# Table of tantalum vacancies: maximum shift of a host atom, defect formation energy and outward shift of the neighbours

This table covers 13 tantalum vacancies. For each, the maximum shift of a host atom, defect formation energy and outward shift of the neighbours were computed with PET-MAD-S 1.6. UPET 0.3.1 was used.

| crystal | crystal structure | defect | max. shift of a host atom (Å) | defect formation energy (eV) | mean outward shift of neighbours (Å) |
|---|---|---|---|---|---|
| HfTaC2 | R-3m | Ta vacancy, cell of 31 atoms | 0.10 | 5.94 | 0.05 |
| Hf2Ta3C5 | C2/m | Ta vacancy (site 2 of 2), cell of 29 atoms | 0.13 | 5.40 | 0.07 |
| Ta2As3P | Cm | Ta vacancy (next to 5 As, 3 P and 1 Ta), cell of 35 atoms | 0.25 | 3.89 | −0.03 |
| TaNbSe2S2 | – | Ta vacancy, sheet, cell of 35 atoms | 0.30 | 3.57 | −0.01 |
| ZrTa3Si2 | Pmc2_1 | Ta vacancy (next to 4 Si, 7 Ta and 4 Zr), cell of 23 atoms | 0.10 | 3.14 | 0.00 |
| TaNbN | P31m | Ta vacancy, cell of 26 atoms | 0.13 | 2.66 | 0.10 |
| Ta8W | I4/mmm | Ta vacancy (8-fold site), cell of 26 atoms | 0.13 | 2.64 | −0.11 |
| TaAl6W | P4/mmm | Ta vacancy, cell of 31 atoms | 0.13 | 2.46 | −0.03 |
| TiTaSi2 | P-6m2 | Ta vacancy, cell of 35 atoms | 0.17 | 2.27 | −0.10 |
| Zr2TaGe2 | P4/mbm | Ta vacancy, cell of 39 atoms | 0.08 | 1.72 | 0.00 |
| Ti2TaAl5 | P4/mmm | Ta vacancy, cell of 31 atoms | 0.04 | 1.25 | −0.03 |
| Ta5As4 | I4/m | Ta vacancy (12-fold site), cell of 26 atoms | 0.05 | 1.09 | −0.03 |
| Ba3TiTa2O9 | P-3m1 | Ta vacancy, cell of 44 atoms | 0.28 | 0.14 | 0.25 |

At the top of the range in maximum shift of a host atom stands the Ta vacancy in TaNbSe2S2, with 0.30 Å. At the bottom stands the Ta vacancy in Ti2TaAl5, with 0.04 Å. In this table, no clear relation is seen between maximum shift of a host atom and defect formation energy. The defect energies are for neutral defects, with atoms exchanged with the pure elements.